The table lists the densities of states near the Fermi level of 9 crystals that contain copper, calculated with PBE in Quantum ESPRESSO. Unlike the other columns, the mean atomic mass follows from the formula alone.

| crystal | mean atomic mass (u) | DOS within 0.2 eV of the Fermi level (states/eV per atom) |
|---|---|---|
| MgCuSn2H6 (Amm2) | 33.13 | 0.129 |
| Al2Cu3 (C2/m) | 48.92 | 0.249 |
| VCuSO2 (P4/mmm) | 35.71 | 0.282 |
| Al3Cu2 (R-3m) | 41.61 | 0.328 |
| Cu2GeBiP (P4mm) | 87.94 | 0.337 |
| Al3InCu2 (Fmm2) | 53.81 | 0.362 |
| Mg2ZnCu3 (R-3m) | 50.77 | 0.403 |
| InCuO2 (R3m) | 52.59 | 0.407 |
| Al3Cu3Pt2 (P-6m2) | 82.72 | 0.447 |

At 0.447 states/eV per atom, the density of states near the Fermi level of Al3Cu3Pt2 is the highest in the set. The density of states near the Fermi level of MgCuSn2H6, 0.129 states/eV per atom, is the lowest. There is a positive tendency: where the mean atomic mass is higher, the density of states near the Fermi level is usually higher. Cu2GeBiP is an exception to this: its mean atomic mass is higher than that of InCuO2 (87.94 u against 52.59 u), yet its density of states near the Fermi level is lower (0.337 states/eV per atom against 0.407 states/eV per atom).